Here 10 point defects in crystals that contain antimony are set out with their maximum shift of a host atom and density of states near the Fermi level. None of these figures is measured: each was computed with PBEsol in the unnamed code.

```
crystal      crystal structure                                                      defect  max. shift of a host atom (Å)  DOS within 0.4 eV of the Fermi level (states/eV per atom)
GaIn4Sb5                   R3m                           Sb interstitial, cell of 31 atoms                          1.556                                                      0.109
ZnSnSbAs                   R3m                         As-on-Sn antisite, cell of 28 atoms                          0.102                                                      0.138
Ga2SbAs                    R3m                                As vacancy, cell of 27 atoms                          2.375                                                      0.231
ThSbTe                  P4/nmm                                Th vacancy, cell of 23 atoms                          0.070                                                      0.295
Y8SbAs3Te4                R-3m         Y vacancy (next to 3 As and 3 Te), cell of 31 atoms                          0.096                                                      0.305
Mn3Ni2PtSb3               P3m1  Sb vacancy (next to 6 Mn, 1 Ni and 3 Pt), cell of 35 atoms                          0.068                                                      0.370
GeSnSb4Te8                 P-1           Sb-on-Te antisite (site 1 of 4), cell of 28 atoms                          0.104                                                      0.429
NiSb2                     Pnnm                           Sb interstitial, cell of 25 atoms                          2.275                                                      0.452
La2CdNiSb4               P-4m2           Ni-on-Sb antisite (site 2 of 3), cell of 32 atoms                          0.315                                                      0.527
Ni2SbAs                  P-6m2                           As interstitial, cell of 33 atoms                          2.078                                                      0.538
```

Looking down the density of states near the Fermi level column, the values run from 0.109 states/eV per atom for the Sb interstitial in GaIn4Sb5 up to 0.538 states/eV per atom for the As interstitial in Ni2SbAs. Knowing the maximum shift of a host atom of a crystal in this table tells us little about its density of states near the Fermi level. Of the crystals listed, 4 contain nickel. Their mean density of states near the Fermi level is 0.472 states/eV per atom, against 0.251 states/eV per atom for the others.